### Band gaps of crystals that contain titanium

The table below collects the band gaps for 11 crystals that contain titanium, computed with HSE06 in VASP. Just so it's clear where the structures come from, they had been relaxed with PBE beforehand, not with the method used for these values. As for the mean atomic mass, that's read straight off the formula rather than computed.

```
crystal,structure,mean atomic mass (u),band gap (eV)
ZrTiSi2O8,Pmm2,26.94,5.108
Zr2HfTiO8,Cmmm,44.73,4.107
Ba4ZrHfTi2O12,Amm2,55.34,3.867
Ba2SrTi3O9,P3m1,43.32,3.842
TiTaAlO6,P4_2nm,39.09,3.536
HfTi3O8,P-4m2,37.51,3.492
TiSiSn2O8,C2/m,36.78,3.385
BaSc2TiO6,R32,37.11,3.307
TiSiO4,Pmn2_1,23.32,3.174
NaLi2TiCuSe4,P-42m,51.57,2.579
Ba2TiPbO6,P4mm,62.57,2.106
```

Here the mean atomic mass doesn't say much about the band gap, and the two don't line up in any clear way. Split the table into the 3 crystals that contain zirconium and the others, and the mean band gap is 4.361 eV for the first group and 3.178 eV for the second.